Here we have 11 films that contain sulfur. Their band gap, electron affinity and ionisation energy were computed with HSE06@PBE, using GPAW. For the structures, we relied on a prior relaxation with PBE.

```
crystal          crystal structure                   film  band gap (eV)  electron affinity (eV)  ionisation energy (eV)
In2S3(0001)                   R-3c                 11.9 Å           1.70                   5.679                    7.38
SnS2(110)                    I-42d                  8.7 Å           2.62                   4.736                    7.36
CdHgS2(11-20)                    –  8 Å, S at the surface           1.92                   4.513                    6.44
MgBe2Pb2S5(100)               C2/m                 12.9 Å           1.43                   4.408                    5.84
Ag2S(010)                     Cmcm                 14.8 Å           2.22                   4.071                    6.29
Ge2TeS(010)                     Cm                  6.0 Å           1.25                   4.042                    5.29
ZnCdHgS3(11-20)               P3m1                  4.1 Å           2.84                   3.774                    6.62
Zn2TeS(11-20)                  R3m                  6.2 Å           2.72                   3.408                    6.13
Mg2SeS(11-20)                 P3m1                  4.1 Å           4.19                   2.959                    7.15
KYS2(11-20)                   R-3m                 10.1 Å           3.22                   1.923                    5.14
Y2SO2(11-20)                 P-3m1                  5.7 Å           3.23                   1.789                    5.02
```

The band gap and the electron affinity tend to move in opposite directions: where the band gap is larger, the electron affinity is mostly smaller. The tendency does not hold for SnS2(110) and Ge2TeS(010). The band gap is 2.62 eV for SnS2(110) and 1.25 eV for Ge2TeS(010), while the electron affinity is 4.736 eV and 4.042 eV respectively, so the electron affinity of SnS2(110) is larger.